Calculated values of mean nearest-neighbour distance and density for 10 crystals that contain strontium follow. Method: MACE-MPA-0. Program: MACE. The mean atomic mass requires no calculation beyond the formula.

| crystal | structure | mean nearest-neighbour distance (Å) | density (g/cm³) | mean atomic mass (u) |
|---|---|---|---|---|
| BaSr2Ti3O9 | Cmmm | 2.1395 | 5.3 | 40.01 |
| Sr2Zr7O16 | R-3 | 2.1482 | 5.4 | 42.79 |
| Sr2MgWO6 | P4/mbm | 2.0763 | 6.1 | 47.94 |
| SrMgOsO4 | I4mm | 1.9995 | 6.7 | 52.31 |
| Sr3La3Ga2O10 | Fmm2 | 2.1055 | 6.1 | 54.39 |
| NaSrIn3P4 | P-43m | 2.6660 | 3.8 | 64.33 |
| SrWS4 | I4_1/a | 2.3582 | 4.2 | 66.62 |
| SrCd2Si2 | P-3m1 | 2.8248 | 4.6 | 73.72 |
| SrGe2 | I4/mmm | 2.5875 | 4.4 | 77.63 |
| SrAlGaTe4 | I222 | 2.7883 | 4.8 | 99.25 |

Range of the mean nearest-neighbour distance: from 1.9995 Å for SrMgOsO4 to 2.8248 Å for SrCd2Si2. A higher density mostly goes with a smaller mean nearest-neighbour distance in this table. SrAlGaTe4 runs against this: its density is higher than that of SrWS4 (4.8 g/cm³ against 4.2 g/cm³), yet its mean nearest-neighbour distance is larger (2.7883 Å against 2.3582 Å). The same holds for SrCd2Si2 against NaSrIn3P4: density 4.6 g/cm³ against 3.8 g/cm³, hence higher for SrCd2Si2, while the mean nearest-neighbour distance of SrCd2Si2 (2.8248 Å) is larger than the 2.6660 Å of NaSrIn3P4.

Caveat: makeability is not tested here, and some of these crystals exist only on paper.